### Minimum direct gap and ionisation energy in a set of films with (010) faces that contain arsenic

The minimum direct gap and ionisation energy tabulated here were calculated for 14 films with (010) faces that contain arsenic. The calculations used PBE0@PBE and were run in GPAW 26.7.0. Note on method: the structures were relaxed with PBEsol ahead of, and independently of, the calculations reported here.

\begin{tabular}{lrrrr}
\hline
crystal & crystal structure & film & minimum direct gap (eV) & ionisation energy (eV) \\
\hline
AlGa2AsP2(010) & Imm2 & 3.9 Å & 3.39 & 6.3 \\
Ga5SbAs2P2(010) & Cm & 4.0 Å & 3.06 & 6.0 \\
GaIn2As2P(010) & Cm & 4.2 Å & 3.04 & 6.0 \\
Al4AsP3(010) & Cm & 7.8 Å & 2.94 & 6.5 \\
Al3AsP2(010) & Imm2 & 17.6 Å & 2.92 & 6.3 \\
Al2In2As3P(010) & Cm & 8.2 Å & 2.76 & 5.9 \\
Ga3AsP2(010) & Cm & 17.5 Å & 2.75 & 5.9 \\
AlGa2As3(010) & Imm2 & 12.1 Å & 2.69 & 5.8 \\
GaAlAs2(010) & Pmc2\_1 & 13.8 Å & 2.57 & 5.8 \\
GaIn2AsP2(010) & Imm2 & 8.2 Å & 2.39 & 5.7 \\
Ga3SbAsP(010) & Cm & 8.1 Å & 2.38 & 5.6 \\
Al2GaBSb2As2(010) & Cm & 10.0 Å & 2.07 & 5.7 \\
Ga5InAs6(010) & Cm & 6.1 Å & 1.85 & 5.7 \\
RbYCdAs2(010) & Cmc2\_1 & 15.0 Å & 1.62 & 4.2 \\
\hline
\end{tabular}

The largest minimum direct gap in the table belongs to AlGa2AsP2(010) (3.39 eV). The smallest minimum direct gap belongs to RbYCdAs2(010) (1.62 eV). Crystals with a higher ionisation energy tend, on the whole, to have a larger minimum direct gap as well. Al4AsP3(010) and Ga5SbAs2P2(010) illustrate an exception: the ionisation energy of Al4AsP3(010) (6.5 eV) is higher than that of Ga5SbAs2P2(010) (6.0 eV), but the minimum direct gap of Al4AsP3(010) (2.94 eV) is smaller than that of Ga5SbAs2P2(010) (3.06 eV). Splitting the table, the 9 entries that contain phosphorus average 2.85 eV in minimum direct gap, compared with 2.16 eV for the others.